# Lattice parameter a, linear thermal expansion coefficient at 300 K and maximum zone-centre phonon frequency without LO shift computed for a set of crystals with the Heusler structure that contain copper

The table below lists the lattice parameter a, linear thermal expansion coefficient at 300 K and maximum zone-centre phonon frequency without LO shift of 6 crystals with the Heusler structure that contain copper, all calculated with PET-OMAD-S in UPET.

```
crystal  a (Å)  linear thermal expansion at 300 K (×10⁻⁶/K)  max. phonon at Γ, no LO shift (cm⁻¹)
TiInCu2  6.163                                         15.1                                213.88
ScAlCu2  6.127                                         15.6                                281.46
ScInCu2  6.316                                         16.7                                233.85
ScGaCu2  6.099                                         18.2                                257.69
LiAlCu2  5.815                                         19.1                                430.58
YCu2Pb   6.656                                         20.5                                167.23
```

The maximum zone-centre phonon frequency without LO shift and the lattice parameter a mostly move in opposite directions here, with a few crystals out of step. For ScAlCu2 and ScGaCu2 the rule breaks down. The maximum zone-centre phonon frequency without LO shift is 281.46 cm⁻¹ for ScAlCu2 and 257.69 cm⁻¹ for ScGaCu2, while the lattice parameter a is 6.127 Å for ScAlCu2 and 6.099 Å for ScGaCu2, so the lattice parameter a of ScAlCu2 is larger. The highest maximum zone-centre phonon frequency without LO shift belongs to LiAlCu2, with 430.58 cm⁻¹, and the lowest maximum zone-centre phonon frequency without LO shift to YCu2Pb, with 167.23 cm⁻¹.